### Results for crystals that contain barium: elastic constant C12, volume per atom and shear modulus

Calculated values of elastic constant C12, volume per atom and shear modulus are reported here for 11 crystals that contain barium. All calculations used PBE as implemented in the unnamed code.

\begin{tabular}{lrrrr}
\hline
crystal & structure & C12 (GPa) & volume per atom (Å³) & shear modulus (GPa) \\
\hline
BaSrGe2O6 & P4/mmm & 97.37 & 12.0 & 109 \\
Ba2TaAlO6 & P4/mmm & 99.99 & 13.1 & 104 \\
Ba2SrHf3O9 & P4/mmm & 77.82 & 14.7 & 97 \\
Ba2ScTaO6 & P4/mmm & 84.28 & 14.3 & 92 \\
Ba3ZrRu2O9 & P-3m1 & 98.58 & 13.7 & 91 \\
BaSrPb2O6 & P4/mmm & 49.27 & 16.1 & 54 \\
BaSc4Si3 & P4/mmm & 45.67 & 23.8 & 37 \\
BaSnTeO2 & P4/mmm & 78.50 & 22.9 & 31 \\
BaSe & rock salt & 13.93 & 36.9 & 21 \\
KBa4P3O & I4/mcm & 13.26 & 30.0 & 18 \\
KBa4Bi3O & I4/mcm & 9.99 & 39.0 & 15 \\
\hline
\end{tabular}

Crystals with a larger volume per atom tend to have a lower shear modulus. Compared with Ba3ZrRu2O9, Ba2SrHf3O9 has a larger volume per atom (14.7 Å³ against 13.7 Å³) but a higher shear modulus (97 GPa against 91 GPa), contrary to the tendency. The volume per atom ranges from 12.0 Å³ for BaSrGe2O6 to 39.0 Å³ for KBa4Bi3O. Of the crystals listed, 3 contain strontium. Their mean volume per atom is 14.3 Å³, against 24.2 Å³ for the others.